## Results for mean nearest-neighbour distance and surface energy of films with (110) faces

The mean nearest-neighbour distance and surface energy of 8 films with (110) faces were calculated with PET-OMat-S by means of UPET. The values are reported in the table below.

```
crystal	crystal structure	film	mean nearest-neighbour distance (Å)	surface energy (J/m²)
PbS(110)	rock salt	10.6 Å	2.88	0.47
TiMnZnPb(110)	Pmm2	9.4 Å	2.75	0.59
Al2AgPd(110)	Heusler	6.6 Å	2.68	0.75
Ca2AuN(110)	Cmcm	6.8 Å	2.41	0.91
Ti2HgSn(110)	Pmmm	4.8 Å	2.76	0.93
HfTiN2(110)	P4/mmm	8.8 Å	2.13	1.08
Nb2CrWN2(110)	P4mm	4.3 Å	2.09	1.84
VNiSi(110)	half-Heusler	3.8 Å	2.27	2.05
```

The surface energy ranges from 0.47 J/m² for PbS(110) to 2.05 J/m² for VNiSi(110). As a rule, though not without exceptions, the crystals with the larger mean nearest-neighbour distances are those with the lower surface energies. An exception is provided by Ti2HgSn(110) and Al2AgPd(110). The mean nearest-neighbour distance is larger for Ti2HgSn(110), at 2.76 Å compared with 2.68 Å, yet the surface energy of Ti2HgSn(110) is higher, at 0.93 J/m² compared with 0.75 J/m².